This table collects r2SCAN+D4 results for the minimum direct gaps of 9 crystals of space group R3m. I performed the calculations with VASP. Before these calculations, I relaxed the crystal structures with a different method, PBE+D3(BJ). Note on the mass column: these values follow from the formulas and were not computed.

| crystal | minimum direct gap (eV) | mean atomic mass (u) |
|---|---|---|
| GaS | 2.0 | 50.9 |
| Bi3SbTe6 | 0.4 | 151.4 |
| GaTe | 0.9 | 98.7 |
| Sb2TeSe2 | 0.3 | 105.8 |
| BiSbTe3 | 0.2 | 142.7 |
| GaSe | 1.2 | 74.3 |
| BiSbSe3 | 0.1 | 113.5 |
| Al2SeS | 2.8 | 41.2 |
| InTe | 0.6 | 121.2 |

Of all entries, Al2SeS has the largest minimum direct gap (2.8 eV) and BiSbSe3 the smallest (0.1 eV). In general, the mean atomic mass is lower where the minimum direct gap is larger, although the trend is not strict. An exception: Bi3SbTe6 has a larger minimum direct gap than BiSbSe3 (0.4 eV against 0.1 eV), yet its mean atomic mass of 151.4 u is higher than the 113.5 u of BiSbSe3. Likewise, the minimum direct gap of InTe (0.6 eV) is larger than that of Sb2TeSe2 (0.3 eV), while the mean atomic mass of InTe (121.2 u) is higher than that of Sb2TeSe2 (105.8 u). Averaged over the 4 crystals that contain antimony, the minimum direct gap is 0.2 eV. The remaining crystals average 1.5 eV. Down the group, the minimum direct gap drops at each step: GaS 2.0 eV, GaSe 1.2 eV, GaTe 0.9 eV.